Films with (11-20) faces compared by ionisation energy, electron affinity and minimum direct gap

For 12 films with (11-20) faces we calculated the ionisation energy, electron affinity and minimum direct gap with PBE+D3(BJ), using Quantum ESPRESSO 7.5. The results are collected in the table below. Keep in mind that the geometries come from an earlier relaxation with PBE.

```
crystal              crystal structure                    film  ionisation energy (eV)  electron affinity (eV)  minimum direct gap (eV)
LiCl(11-20)                   wurtzite                  11.8 Å                    7.59                    1.73                    5.864
RbClO3(11-20)                      R3m                  12.1 Å                    6.34                    1.12                    5.302
Na3BrCl2(11-20)                  P-6m2                   8.0 Å                    6.60                    2.38                    4.238
Al2O3(11-20)                       R-3                   9.7 Å                    7.35                    3.65                    3.703
MgZn4S5(11-20)                       –   8 Å, S at the surface                    6.18                    3.53                    2.650
Zn2TeSe(11-20)                    P3m1                   8.4 Å                    5.53                    3.69                    1.845
MgSiN2(11-20)                      R3m                   6.2 Å                    4.96                    3.28                    1.702
CdTe(11-20)                   wurtzite                   9.3 Å                    5.42                    3.85                    1.567
In2AsP(11-20)                      R3m                   8.6 Å                    5.06                    4.08                    0.984
Ga2In2SbAsN2(11-20)                  –  8 Å, Sb at the surface                    4.84                    4.42                    0.429
Al4AsP3(11-20)                     R3m                   5.9 Å                    5.49                    5.11                    0.375
ZnSnN2(11-20)                      R3m                   6.8 Å                    5.23                    4.95                    0.304
```

In most rows, a larger minimum direct gap is paired with a smaller electron affinity. Treat this as a tendency, not a rule. When Al2O3(11-20) and MgSiN2(11-20) are compared, the tendency is reversed: Al2O3(11-20) has the larger minimum direct gap, 3.703 eV against 1.702 eV, yet its electron affinity is larger, 3.65 eV against 3.28 eV. The largest minimum direct gap in the table belongs to LiCl(11-20), and the smallest minimum direct gap belongs to ZnSnN2(11-20). Group the rows into the 3 crystals that contain chlorine and the rest. The first group has a mean minimum direct gap of 5.135 eV, the second a mean of 1.507 eV.